Calculated surface energy, band gap and electron affinity of films with (11-20) faces

The table below summarises the surface energy, band gap and electron affinity of 15 films with (11-20) faces. All values were obtained from r2SCAN calculations performed in VASP 6.6.1.

| crystal | crystal structure | film | surface energy (J/m²) | band gap (eV) | electron affinity (eV) |
|---|---|---|---|---|---|
| MgZnO2(11-20) | R-3m | 7.5 Å | 2.121 | 1.2 | 3.678 |
| HfSiC2(11-20) | P3m1 | 8.4 Å | 1.522 | 1.5 | 2.423 |
| GeSn5C4(11-20) | R3m | 3.7 Å | 0.942 | 0.9 | 4.158 |
| GaInF6(11-20) | R-3 | 12.9 Å | 0.878 | 4.0 | 6.090 |
| Al3GaP2N2(11-20) | P3m1 | 5.2 Å | 0.845 | 1.7 | 3.952 |
| AlP(11-20) | wurtzite | 3.9 Å | 0.803 | 2.6 | 3.632 |
| Li5NCl2(11-20) | R-3m | 5.4 Å | 0.511 | 2.0 | 1.230 |
| MgSe(11-20) | wurtzite | 8.4 Å | 0.505 | 3.5 | 3.067 |
| In2AsP(11-20) | P3m1 | 4.2 Å | 0.489 | 2.2 | 3.487 |
| MnZn4Se5(11-20) | R3m | 6.1 Å | 0.461 | 1.5 | 4.000 |
| Mg2Cd3Te5(11-20) | R3m | 6.9 Å | 0.338 | 2.3 | 3.418 |
| ZnCdSe2(11-20) | P3m1 | 6.2 Å | 0.335 | 2.4 | 3.745 |
| CdSe(11-20) | wurtzite | 8.6 Å | 0.320 | 2.0 | 4.140 |
| ZnHgSeS(11-20) | R3m | 4.0 Å | 0.183 | 2.1 | 3.874 |
| Hg3TeS2(11-20) | P3m1 | 6.6 Å | 0.176 | 1.1 | 4.461 |

No clear relationship between the electron affinity and the band gap emerges from this table. MgZnO2(11-20) and AlP(11-20) have nearly the same electron affinity (3.678 eV and 3.632 eV) but clearly different values of the band gap (1.2 eV and 2.6 eV).